## A comparison of elastic constant C12, density and mean nearest-neighbour distance in crystals that contain sodium

Using SevenNet 0.13.0 with SevenNet-0, the elastic constant C12, density and mean nearest-neighbour distance were calculated for 14 crystals that contain sodium, and the results are collected in the table below. It should be said that the mean atomic mass is taken from the formula and not from the calculations.

| crystal | structure | C12 (GPa) | density (g/cm³) | mean nearest-neighbour distance (Å) | mean atomic mass (u) |
|---|---|---|---|---|---|
| Na2TaNbSe6 | R3 | 39 | 5.112 | 2.553 | 79.4 |
| K3NaW2O6 | P-3 | 30 | 3.970 | 2.123 | 50.3 |
| Na2Zn | I4/mcm | 15 | 2.295 | 2.994 | 37.1 |
| Ba3Na2Sr3 | R3m | 15 | 2.790 | 4.072 | 90.1 |
| NaLiI6O16 | P-4 | 21 | 4.372 | 1.892 | 43.6 |
| NaLaTi2O6 | P4/mmm | 94 | 4.906 | 2.100 | 35.4 |
| NaNiCuS2 | P3m1 | 50 | 4.145 | 2.400 | 41.9 |
| BaNaTa2O6 | P4/mmm | 148 | 7.648 | 2.199 | 61.8 |
| NaAg4P2 | R-3m | 81 | 6.327 | 2.673 | 73.8 |
| Na2CaSiO4 | I-42m | −5 | 2.839 | 1.909 | 22.3 |
| CsNaF2 | R-3m | 24 | 3.994 | 2.637 | 48.5 |
| Na6BiSb | P-6m2 | 16 | 3.146 | 3.154 | 58.6 |
| Na2Sn2O3 | R-3m | 22 | 4.234 | 2.281 | 47.3 |
| NaCu3O2 | R-3m | 78 | 4.629 | 1.899 | 40.9 |

Crystals with a higher elastic constant C12 mostly have a higher density as well, although this is a tendency and not a strict rule. K3NaW2O6 departs from this tendency: its elastic constant C12 is higher than that of NaLiI6O16 (30 GPa against 21 GPa), yet its density is lower (3.970 g/cm³ against 4.372 g/cm³). Another case that does not fit is the comparison of NaCu3O2 with Na2TaNbSe6. Here NaCu3O2 reaches a higher elastic constant C12 of 78 GPa, compared with 39 GPa for Na2TaNbSe6, and yet its density of 4.629 g/cm³ is lower than the 5.112 g/cm³ of Na2TaNbSe6. The elastic constant C12 ranges from −5 GPa for Na2CaSiO4 up to 148 GPa for BaNaTa2O6.